The table below gives volume per atom and bulk modulus for 16 crystals of three elements, all calculated with MACE-MPA-0+D3(BJ) using MACE.

| crystal | volume per atom (Å³) | bulk modulus (GPa) |
|---|---|---|
| LuGa3O6 (R3) | 10.637 | 182 |
| Ga2SeS4 (C2/m) | 22.401 | 28 |
| Zr2Hf3S10 (P-3m1) | 21.794 | 46 |
| Al4AsN3 (P-43m) | 12.602 | 162 |
| B4P3N (P-43m) | 10.178 | 149 |
| TaSbO5 (Pmmm) | 14.094 | 184 |
| AlIn7O12 (P1) | 11.972 | 168 |
| MgHgS2 (P3m1) | 24.183 | 56 |
| ScInN2 (P3m1) | 14.826 | 117 |
| Hf2PtS6 (C2/m) | 20.378 | 43 |
| Si7SnC8 (Cm) | 10.955 | 211 |
| Cd4HgTe5 (Imm2) | 35.145 | 39 |
| GaIn3As4 (Amm2) | 27.317 | 58 |
| Ge2N2O (Cmc2_1) | 13.775 | 85 |
| Sb4Te3S3 (P2_1/m) | 28.779 | 24 |
| BiAsTe2 (P3m1) | 29.735 | 47 |

As a rule, the larger the volume per atom, the lower the bulk modulus, although the trend is not strict. One exception is TaSbO5: its volume per atom is larger than that of B4P3N (14.094 Å³ against 10.178 Å³), yet its bulk modulus is higher (184 GPa against 149 GPa). I also found GaIn3As4 and Hf2PtS6 going against it. With 27.317 Å³ against 20.378 Å³, GaIn3As4 has a larger volume per atom than Hf2PtS6, while its bulk modulus of 58 GPa is higher than that of Hf2PtS6, which is 43 GPa. For the crystals that contain tellurium, 3 in all, the volume per atom averages 31.220 Å³. For the remaining ones it averages 16.547 Å³.